Calculations with MACE-MPA-0, run in MACE, provide the density, formation energy and volume per atom of the 16 crystals of space group Pmmm that contain oxygen in the table below.

| crystal | density (g/cm³) | formation energy (eV/atom) | volume per atom (Å³) |
|---|---|---|---|
| Ca3MgO4 | 3.307 | -2.96 | 13.087 |
| Mg3ZnO4 | 4.294 | -2.49 | 9.780 |
| CaCuSeO | 4.408 | -1.12 | 18.703 |
| Zr2SiGeO8 | 5.070 | -2.69 | 11.221 |
| HfTi3O8 | 5.558 | -3.29 | 11.207 |
| HfSi3O8 | 5.865 | -2.85 | 9.219 |
| HfTi2NbO8 | 5.868 | -3.14 | 11.675 |
| ZrHfSi2O8 | 5.877 | -2.91 | 10.688 |
| Ba2Sn2SO5 | 6.198 | -1.95 | 16.722 |
| SrCaHfSnO6 | 6.268 | -2.88 | 13.799 |
| ZrHfGe2O8 | 6.518 | -2.58 | 11.527 |
| ZrHfSn2O8 | 6.840 | -2.69 | 12.850 |
| Hf2TiGeO8 | 7.301 | -3.04 | 11.476 |
| TiIr2RuO8 | 8.300 | -1.49 | 11.026 |
| HfTa3O8 | 9.639 | -2.95 | 12.194 |
| Hf4CO3 | 13.389 | -2.07 | 11.999 |

Of all entries, CaCuSeO has the highest formation energy, at -1.12 eV/atom, and HfTi3O8 the lowest formation energy, at -3.29 eV/atom. The formation energy does not follow the volume per atom in any clear way here. The 10 crystals that contain hafnium have a mean formation energy of -2.84 eV/atom, the others a mean of -2.12 eV/atom. In the series ZrHfSi2O8 -2.91 eV/atom, ZrHfGe2O8 -2.58 eV/atom, ZrHfSn2O8 -2.69 eV/atom, only one element changes, moving down its group, but the formation energy neither rises nor falls throughout. With 11.221 Å³ and 11.026 Å³, Zr2SiGeO8 and TiIr2RuO8 almost match in volume per atom, yet they reach a formation energy of -2.69 eV/atom and -1.49 eV/atom.

The results do not tell us whether each of these crystals can be made. Some are known only on paper.